Crystals of four elements: calculated mean nearest-neighbour distance and minimum direct gap

In the table below are the mean nearest-neighbour distance and minimum direct gap of 7 crystals of four elements. These values were not taken from elsewhere but calculated by us with AM05 in Quantum ESPRESSO.

```
crystal     structure  mean nearest-neighbour distance (Å)  minimum direct gap (eV)
ZnCdGe2O6          R3                                1.933                     1.99
ZnCdSn2O6          R3                                2.066                     1.28
Sr2ZrPbO6      P4/mmm                                2.246                     2.13
La2YScO6         P3m1                                2.270                     3.36
Zn3HgSeS3        P3m1                                2.366                     0.77
BaCaLi2As2      P-3m1                                2.817                     0.85
Cs2TlBiCl6      Fm-3m                                3.005                     2.07
```

Of all the entries, Cs2TlBiCl6 shows the largest mean nearest-neighbour distance, namely 3.005 Å, and ZnCdGe2O6 the smallest, namely 1.933 Å. Knowing the mean nearest-neighbour distance of a crystal in this table tells us little about its minimum direct gap. Although the mean nearest-neighbour distance of Sr2ZrPbO6 (2.246 Å) is very close to that of La2YScO6 (2.270 Å), the two differ clearly in minimum direct gap, with 2.13 eV against 3.36 eV.